For 8 films that contain oxygen, the ionisation energy, band gap and electron affinity were calculated in SIESTA 5.4.2 at the vdW-DF2 level and are listed in the table. The crystal structures were relaxed beforehand with PBE.

```
crystal,crystal structure,film,ionisation energy (eV),band gap (eV),electron affinity (eV)
LiNbO3(11-20),R3c,5.2 Å,7.051,3.276,3.78
SiGeO4(110),C222_1,15.2 Å,8.480,3.821,4.66
GeSnO4(010),Cmmm,13.3 Å,7.652,0.628,7.02
MgTi2O5(001),Cmcm,5.1 Å,6.123,2.677,3.45
TiGeO4(010),Cmmm,13.0 Å,8.025,1.276,6.75
TiVO4(010),Cmmm,6.6 Å,5.668,0.174,5.49
BaSeO4(100),Pnma,13.7 Å,5.758,3.329,2.43
KCaCO3F(11-20),P-6m2,5.2 Å,5.787,3.921,1.87
```

Crystals with a larger band gap mostly have a smaller electron affinity. Compare SiGeO4(110) and MgTi2O5(001): the band gap of SiGeO4(110) is larger (3.821 eV against 2.677 eV), while its electron affinity of 4.66 eV is larger than the 3.45 eV of MgTi2O5(001).

KCaCO3F(11-20) has the largest band gap, at 3.921 eV. TiVO4(010) has the smallest, at 0.174 eV. Crystals that contain titanium (3 of them) average 1.376 eV in band gap, compared with 2.995 eV for the remaining entries.